Calculations with PET-OMat-S in UPET give the formation energy, shear modulus and transverse speed of sound for each of the 14 crystals of space group P-4m2 that contain tin in the table.

```
crystal      formation energy (eV/atom)  shear modulus (GPa)  transverse speed of sound (km/s)
HfGe2Sn                           0.270                    7                               1.0
Co2CuAg3Sn2                       0.182                   24                               1.6
InPtSn                           -0.485                   25                               1.6
PtSnS4                           -0.396                   28                               2.3
WSnS4                            -0.475                   30                               2.3
SiGeSn2                           0.094                   31                               2.5
SiGe2Sn                           0.076                   35                               2.7
Ti2FeNiSn2                       -0.322                   38                               2.3
GeSn4C3                           0.715                   43                               2.6
CdSnN2                            0.213                   51                               2.8
ZrHfPd2Sn2                       -0.757                   55                               2.4
MgSnN2                           -0.385                   64                               3.6
ZnSnN2                           -0.013                   68                               3.3
Mn4Co2SiSn                       -0.169                   85                               3.2
```

No crystal in the table has a transverse speed of sound above that of MgSnN2, which is 3.6 km/s, and none has one below that of HfGe2Sn, which is 1.0 km/s. As a tendency, a higher transverse speed of sound goes with a higher shear modulus. A few crystals may depart from it. An exception can be seen in SiGe2Sn and ZrHfPd2Sn2. With a transverse speed of sound of 2.7 km/s against 2.4 km/s, SiGe2Sn has the higher transverse speed of sound, and still its shear modulus is lower: 35 GPa against 55 GPa for ZrHfPd2Sn2. A mean transverse speed of sound of 3.2 km/s is found for the 3 crystals that contain nitrogen, against 2.2 km/s for the remaining ones.